### Crystals that contain barium: density and volume per atom

Table entries give the density and volume per atom for 9 crystals that contain barium. These values come from PET-OMAD-S calculations carried out in UPET. The mean atomic mass is determined by the formula and does not depend on the calculations.

<table>
<tr><th>crystal</th><th>structure</th><th>density (g/cm³)</th><th>mean atomic mass (u)</th><th>volume per atom (Å³)</th></tr>
<tr><td>Ba4Ta2O9</td><td>P6_3/m</td><td>6.7</td><td>70.35</td><td>17.542</td></tr>
<tr><td>BaMg4Si3</td><td>P4/mmm</td><td>3.0</td><td>39.85</td><td>22.407</td></tr>
<tr><td>Ba2BiSbO6</td><td>P4/mmm</td><td>7.3</td><td>70.14</td><td>15.849</td></tr>
<tr><td>BaCaCu2O4</td><td>Amm2</td><td>5.3</td><td>46.06</td><td>14.445</td></tr>
<tr><td>BaSrHf2O6</td><td>I-42m</td><td>8.1</td><td>67.79</td><td>13.882</td></tr>
<tr><td>Ba3Ta2O8</td><td>R-3m</td><td>6.7</td><td>69.38</td><td>17.190</td></tr>
<tr><td>BaSr3Ag8As8</td><td>I4/mmm</td><td>7.1</td><td>93.13</td><td>21.845</td></tr>
<tr><td>Ba2SnS3</td><td>P-3m1</td><td>4.6</td><td>81.59</td><td>29.288</td></tr>
<tr><td>BaLi3GaTe4</td><td>P-43m</td><td>4.2</td><td>82.03</td><td>32.572</td></tr>
</table>

The volume per atom ranges from 13.882 Å³ for BaSrHf2O6 to 32.572 Å³ for BaLi3GaTe4. In general, the volume per atom falls as the density rises, though not in every case. BaSr3Ag8As8 and BaCaCu2O4 run against this tendency. BaSr3Ag8As8 has the higher density (7.1 g/cm³ against 5.3 g/cm³), yet its volume per atom is larger (21.845 Å³ against 14.445 Å³). The density of BaSr3Ag8As8 exceeds that of BaCaCu2O4 despite its larger volume per atom. The explanation lies in the mean atomic mass. For BaSr3Ag8As8 it is 93.13 u, and for BaCaCu2O4 it is 46.06 u. Density is this mass divided by the volume per atom, so the heavier atoms of BaSr3Ag8As8 account for the difference.